Values of change in volume per atom and distance to the site's neighbours for 10 point defects in crystals that contain germanium are given below. They were computed with the unnamed code using PBEsol.

```
crystal	crystal structure	defect	change in volume (%)	mean distance to neighbours (Å)
Mg2Ge	antifluorite	Bi-doped, cell of 48 atoms	1.4	2.9040
GeSn	P-3m1	Sb-doped, cell of 36 atoms	1.8	2.7834
Si3GeSn4	R3m	6.25% In, +1% biaxial strain in the (0001) plane	0.6	2.7278
Ni4Pt4Si5Ge3	Pm	Cu-doped, cell of 32 atoms	0.7	2.5928
Si9Ge	R3m	Mg-doped, cell of 40 atoms	1.2	2.5740
Si5Ge3	R3m	5% As	0.4	2.4678
Si7Ge	Cm	3.57% Al	0.8	2.4316
MgCoGeO4	Imma	In-doped, cell of 28 atoms	3.5	2.1428
Ge2SnC3	Cc	B-doped, cell of 36 atoms	0.9	2.0841
Si3GeO8	P2/m	Al-doped, cell of 48 atoms	0.9	1.8706
```

Distance to the site's neighbours and change in volume per atom show no clear relation in this table. Distance to the site's neighbours ranges from 1.8706 Å for Al-doped Si3GeO8 to 2.9040 Å for Bi-doped Mg2Ge.